We calculated the density and mean nearest-neighbour distance of 13 elemental crystals with HISS, using the unnamed plane-wave code, and collected the results in the table below.

```
crystal      density (g/cm³)  mean nearest-neighbour distance (Å)
Ir (I4/mmm)           22.330                                2.622
Pt (I4/mmm)           21.398                                2.702
Ru (hcp)              12.898                                2.607
C (diamond)            3.633                                1.528
Nb (Fd-3m)             8.356                                2.851
Al (hcp)               2.766                                2.834
Ta (Fd-3m)            16.267                                2.851
Ti (hcp)               4.652                                2.861
Rh (I4/mmm)           12.478                                2.616
Nb (bcc)               8.645                                2.851
Fe (hcp)               9.906                                2.334
Rh (fcc)              12.767                                2.665
Nb (hcp)               8.396                                2.856
```

The range of density runs from 2.766 g/cm³ for Al up to 22.330 g/cm³ for Ir. Knowing the density of a crystal in this table says little about its mean nearest-neighbour distance.